The table below lists the work function and surface energy of 12 films that contain cobalt, calculated with PBE in VASP 6.6.1.

```json
[
  {"crystal": "VCoSi(110)", "crystal structure": "half-Heusler", "film": "5.7 Å", "work function (eV)": 4.41, "surface energy (J/m²)": 2.674},
  {"crystal": "CoAuSi2(010)", "crystal structure": "Pmn2_1", "film": "5.5 Å", "work function (eV)": 4.99, "surface energy (J/m²)": 1.251},
  {"crystal": "CoNiGe2(100)", "crystal structure": "Pmn2_1", "film": "6.8 Å", "work function (eV)": 4.52, "surface energy (J/m²)": 1.588},
  {"crystal": "MnCoPb(11-20)", "crystal structure": "P6_3/mmc", "film": "6.7 Å", "work function (eV)": 4.22, "surface energy (J/m²)": 0.914},
  {"crystal": "CoTe2(010)", "crystal structure": "Pnnm", "film": "12.6 Å", "work function (eV)": 4.76, "surface energy (J/m²)": 0.324},
  {"crystal": "Fe5Co(010)", "crystal structure": "Cmmm", "film": "6.0 Å", "work function (eV)": 4.82, "surface energy (J/m²)": 2.372},
  {"crystal": "CoNiSi(100)", "crystal structure": "Pmn2_1", "film": "7.4 Å", "work function (eV)": 4.89, "surface energy (J/m²)": 2.253},
  {"crystal": "CoNiAs2(001)", "crystal structure": "Pnnm", "film": "9.1 Å", "work function (eV)": 4.97, "surface energy (J/m²)": 1.032},
  {"crystal": "CoSb2(001)", "crystal structure": "P2_1/c", "film": "11.7 Å", "work function (eV)": 4.48, "surface energy (J/m²)": 0.790},
  {"crystal": "CoCu3Ag(010)", "crystal structure": "Imm2", "film": "5.5 Å", "work function (eV)": 4.43, "surface energy (J/m²)": 1.390},
  {"crystal": "CoPdO2(11-20)", "crystal structure": "R-3m", "film": "5.7 Å", "work function (eV)": 4.80, "surface energy (J/m²)": 1.411},
  {"crystal": "CoRh(11-20)", "crystal structure": "R-3m", "film": "7.9 Å", "work function (eV)": 4.39, "surface energy (J/m²)": 2.168}
]
```

The surface energy does not follow the work function in any clear way here.